The table below lists the band gap and effective hole mass of 13 crystals that contain sodium, as calculated with PBEsol in SIESTA. Before the calculations, the structures were relaxed with PBE. The mean atomic mass is not a result of the calculations but follows directly from the chemical formula.

| crystal | band gap (eV) | mean atomic mass (u) | hole mass (mₑ) |
|---|---|---|---|
| NaLaZr2O6 (I-42m) | 3.5 | 44.03 | 1.248 |
| NaReS4 (I4_1/amd) | 0.4 | 56.24 | 0.640 |
| NaMn2InTe4 (I-42m) | 1.1 | 94.76 | 1.384 |
| NaTa2Ag3Sb2O12 (R3) | 1.6 | 57.20 | 2.403 |
| Na4Au2SbAs (Amm2) | 0.3 | 85.32 | 0.272 |
| NaLiNb2O6 (R3) | 3.1 | 31.17 | 2.815 |
| NaNb2HO6 (R3) | 2.7 | 30.58 | 2.192 |
| Na3Ta2AgSb2O12 (R3) | 1.8 | 48.71 | 2.198 |
| Na2TaNbO6 (C2) | 3.8 | 41.58 | 2.381 |
| NaSn2BiO6 (P4mm) | 0.6 | 56.54 | 1.957 |
| Na2SrSnO4 (P-6m2) | 0.3 | 39.54 | 2.846 |
| Na2GaCoO4 (P-3m1) | 0.8 | 29.83 | 7.045 |
| NaLaHf2O6 (Amm2) | 3.6 | 61.49 | 1.415 |

Knowing the band gap of a crystal in the table gives little indication of its mean atomic mass. A mean band gap of 3.2 eV is found for the 3 entries that contain niobium, against 1.4 eV for the rest of the table.

With PBEsol, band gaps typically come out smaller than measured.